**Computed volume per atom and density for crystals that contain platinum**

Each of the 6 crystals that contain platinum below appears with its volume per atom and density. The values come from calculations with HSE06 in the unnamed code.

```
crystal            volume per atom (Å³)  density (g/cm³)
FePt3 (P4/mmm)                    14.64             18.2
ThPt2Si2 (Fmmm)                   17.83             12.6
PtSb (NiAs type)                  20.61             12.8
CoPtSiGe (Pmc2_1)                 13.63             10.8
AlCuPt2 (I4/mmm)                  13.77             14.5
BaPtSi3 (I4mm)                    19.45              7.1
```

PtSb has the largest volume per atom in the table, 20.61 Å³, and CoPtSiGe the smallest, 13.63 Å³. The volume per atom varies from crystal to crystal without any evident link to the density. A crystal's density is its mean atomic mass over its volume per atom. For masses in u and volumes in Å³, the factor 1.6605 converts this ratio to g/cm³.